We use Quantum ESPRESSO to calculate, with PBEsol, the minimum direct gap and refractive index of 9 crystals of space group P-43m. The table collects the results. The formula gives the mean atomic mass directly, independent of the calculations.

```
crystal   mean atomic mass (u)  minimum direct gap (eV)  long-wavelength refractive index
B4PN3                    14.53                      1.5                             2.484
Ga3AlN4                  36.52                      2.3                             2.355
AlGa3P4                  45.01                      1.5                             3.166
Na3TaS4                  47.27                      3.4                             1.524
NbCu3S4                  51.47                      2.1                             2.619
TaCu3S4                  62.48                      2.3                             2.560
NbCu3Se4                 74.93                      1.8                             2.839
NbAg3Se4                 91.55                      1.8                             2.470
NbCu3Te4                 99.24                      1.3                             3.317
```

The refractive index ranges from 1.524 for Na3TaS4 to 3.317 for NbCu3Te4. Crystals with a larger minimum direct gap mostly have a lower refractive index. The tendency fails for NbCu3S4 against B4PN3: the minimum direct gap of NbCu3S4 is larger (2.1 eV versus 1.5 eV), and still its refractive index is higher (2.619 versus 2.484).